**Calculated Young's modulus, Poisson's ratio and bulk modulus of crystals that contain selenium**

We have now completed PBE+D3(BJ) calculations in the unnamed code for 15 crystals that contain selenium, and the table below gives the resulting Young's modulus, Poisson's ratio and bulk modulus for each of them.

```json
[
  {"crystal": "Zr4Te3Se3S2", "structure": "P3m1", "Young's modulus (GPa)": 42.0, "Poisson's ratio": 0.3144, "bulk modulus (GPa)": 37.66},
  {"crystal": "TiPtSe2S2", "structure": "P2/m", "Young's modulus (GPa)": 60.0, "Poisson's ratio": 0.2603, "bulk modulus (GPa)": 41.69},
  {"crystal": "SeS5", "structure": "C2", "Young's modulus (GPa)": 24.1, "Poisson's ratio": 0.2599, "bulk modulus (GPa)": 16.76},
  {"crystal": "Ge3SeS5", "structure": "P3m1", "Young's modulus (GPa)": 58.3, "Poisson's ratio": 0.2562, "bulk modulus (GPa)": 39.84},
  {"crystal": "HfSnSeS3", "structure": "C2/m", "Young's modulus (GPa)": 53.1, "Poisson's ratio": 0.2531, "bulk modulus (GPa)": 35.85},
  {"crystal": "Bi4TeSe5", "structure": "R3m", "Young's modulus (GPa)": 60.7, "Poisson's ratio": 0.2496, "bulk modulus (GPa)": 40.40},
  {"crystal": "NbMoSe4", "structure": "Pmma", "Young's modulus (GPa)": 84.5, "Poisson's ratio": 0.2471, "bulk modulus (GPa)": 55.65},
  {"crystal": "Se2S", "structure": "C2", "Young's modulus (GPa)": 36.5, "Poisson's ratio": 0.2283, "bulk modulus (GPa)": 22.38},
  {"crystal": "MoSeS", "structure": "P-3m1", "Young's modulus (GPa)": 102.8, "Poisson's ratio": 0.2060, "bulk modulus (GPa)": 58.29},
  {"crystal": "ZrHfSe4", "structure": "P2/m", "Young's modulus (GPa)": 65.0, "Poisson's ratio": 0.2048, "bulk modulus (GPa)": 36.69},
  {"crystal": "Hf3Se5S", "structure": "P31m", "Young's modulus (GPa)": 64.4, "Poisson's ratio": 0.2040, "bulk modulus (GPa)": 36.26},
  {"crystal": "MoSeS", "structure": "P-6m2", "Young's modulus (GPa)": 105.0, "Poisson's ratio": 0.2017, "bulk modulus (GPa)": 58.64},
  {"crystal": "WMoSe3S", "structure": "P3m1", "Young's modulus (GPa)": 106.2, "Poisson's ratio": 0.1972, "bulk modulus (GPa)": 58.49},
  {"crystal": "W2TeSe3", "structure": "P-3m1", "Young's modulus (GPa)": 104.6, "Poisson's ratio": 0.1867, "bulk modulus (GPa)": 55.66},
  {"crystal": "FeSe2", "structure": "Pa-3", "Young's modulus (GPa)": 260.9, "Poisson's ratio": 0.1833, "bulk modulus (GPa)": 137.27}
]
```

Looking across the table, the Young's modulus and the bulk modulus mostly move together, so that a higher Young's modulus usually comes with a higher bulk modulus. This tendency does not hold everywhere. ZrHfSe4 has a higher Young's modulus than TiPtSe2S2 (65.0 GPa against 60.0 GPa), yet its bulk modulus of 36.69 GPa is lower than the 41.69 GPa of TiPtSe2S2. A further exception appears in the comparison of Hf3Se5S with Ge3SeS5, where the higher Young's modulus belongs to Hf3Se5S (64.4 GPa as opposed to 58.3 GPa) even though the bulk modulus of Hf3Se5S, 36.26 GPa, is lower than that of Ge3SeS5, 39.84 GPa. The 10 crystals that contain sulfur have a mean Young's modulus of 65.2 GPa, against 115.1 GPa for the remaining ones. Among these crystals, FeSe2 has the highest Young's modulus, at 260.9 GPa, while SeS5 has the lowest, at 24.1 GPa.

These results leave open whether every one of the crystals can be produced, since some of them exist only as calculated structures.